For 10 films with (001) faces, we calculated the surface energy, electron affinity and ionisation energy with PBEsol in GPAW 26.7.0, and the results are gathered in the table below.

| crystal | crystal structure | film | surface energy (J/m²) | electron affinity (eV) | ionisation energy (eV) |
|---|---|---|---|---|---|
| Cd2P3I(001) | C2/c | 3.7 Å | 0.4 | 3.686 | 4.918 |
| Ba2SnO4(001) | I4/mmm | 6.6 Å | 0.5 | 1.315 | 3.683 |
| Mg6SiSn2(001) | Immm | 14.0 Å | 0.7 | 3.802 | 3.920 |
| ZnO(001) | rock salt | 12.8 Å | 0.8 | 4.402 | 5.189 |
| MgSnO3(001) | C2/m | 12.0 Å | 0.9 | 5.012 | 7.124 |
| TiWO4(001) | P2_1/c | 9.8 Å | 1.0 | 4.688 | 4.798 |
| YN(001) | rock salt | 9.7 Å | 1.1 | 3.059 | 3.217 |
| RhSbS(001) | P2_13 | 12.0 Å | 1.2 | 4.624 | 4.880 |
| TaAlO4(001) | P2/c | 9.8 Å | 1.6 | 3.851 | 6.826 |
| ScTaO4(001) | P2_1 | 15.4 Å | 1.8 | 1.254 | 4.497 |

The largest electron affinity in the table belongs to MgSnO3(001) (5.012 eV). The smallest electron affinity belongs to ScTaO4(001) (1.254 eV). There is a general tendency for the ionisation energy to be higher in crystals whose electron affinity is larger. An exception appears with TiWO4(001) and TaAlO4(001). The ionisation energy of TiWO4(001) is lower (4.798 eV, against 6.826 eV for TaAlO4(001)), even though TiWO4(001) has the larger electron affinity (4.688 eV, against 3.851 eV). Mg6SiSn2(001) and TaAlO4(001) have nearly the same electron affinity (3.802 eV and 3.851 eV), yet their values of ionisation energy differ clearly: 3.920 eV against 6.826 eV.